This entry records maximum zone-centre phonon frequency without LO shift and mean nearest-neighbour distance for 8 crystals of four elements. None of the values are measured: each comes from a PBEsol calculation in the unnamed code.

| crystal | structure | max. phonon at Γ, no LO shift (cm⁻¹) | mean nearest-neighbour distance (Å) |
|---|---|---|---|
| Hg3Pb3Te4Se2 | P3m1 | 155 | 2.85 |
| YInPt2P | P4/nmm | 349 | 2.63 |
| CdSnPbH2 | P3m1 | 1391 | 2.01 |
| CaMgZnO3 | P3m1 | 609 | 2.00 |
| Ba2Ag2BiP | P-6m2 | 166 | 2.96 |
| PdPt3TeSe3 | Pm | 267 | 2.45 |
| Hf2SiGeSe2 | P-4m2 | 312 | 2.69 |
| Cd2SiGeO6 | R3 | 716 | 1.89 |

- Where the mean nearest-neighbour distance is larger, the maximum zone-centre phonon frequency without LO shift is mostly lower, though not in every case.
- It does not hold for YInPt2P against PdPt3TeSe3: mean nearest-neighbour distance 2.63 Å against 2.45 Å, but maximum zone-centre phonon frequency without LO shift 349 cm⁻¹ against 267 cm⁻¹, so the maximum zone-centre phonon frequency without LO shift of YInPt2P is higher.
- Mean nearest-neighbour distance runs from 1.89 Å for Cd2SiGeO6 up to 2.96 Å for Ba2Ag2BiP.

A caution: some of these crystals exist only on paper, and calculations like these cannot show whether they can be made.